Results for crystals of space group P3m1 that contain nitrogen: elastic constant C44, shear modulus and longitudinal speed of sound

For 12 crystals of space group P3m1 that contain nitrogen, the elastic constant C44, shear modulus and longitudinal speed of sound were calculated with MACE-MPA-0 in MACE. The results are given in the following table.

| crystal | C44 (GPa) | shear modulus (GPa) | longitudinal speed of sound (km/s) |
|---|---|---|---|
| HgSiAsN | 4.8 | 17.3 | 4.00 |
| TaNbN2 | 42.0 | 42.8 | 5.37 |
| Al3InAs2N2 | 30.1 | 29.3 | 5.42 |
| Y6AlGaN8 | 71.4 | 35.7 | 5.52 |
| AlGa3In4N8 | 52.2 | 61.6 | 5.84 |
| Zr3Al2MoN2 | 81.5 | 70.5 | 6.22 |
| Ta2NbVC2N2 | 45.8 | 94.8 | 6.22 |
| TaVCN | 50.6 | 101.2 | 6.29 |
| YAlInN3 | 68.1 | 68.0 | 6.41 |
| Hf2NbC2N | 183.4 | 174.2 | 6.72 |
| TaNb4CN4 | 96.8 | 139.0 | 7.63 |
| ZrTiVN3 | 135.7 | 116.9 | 7.95 |

The data indicate that longitudinal speed of sound and shear modulus tend to increase together. A higher longitudinal speed of sound is mostly accompanied by a higher shear modulus. One exception is YAlInN3, compared with Ta2NbVC2N2. Although the longitudinal speed of sound of YAlInN3 is higher (6.41 km/s against 6.22 km/s), its shear modulus (68.0 GPa) is lower than that of Ta2NbVC2N2 (94.8 GPa). It should be kept in mind that these calculations do not show whether every crystal listed can be made. Some are known only on paper.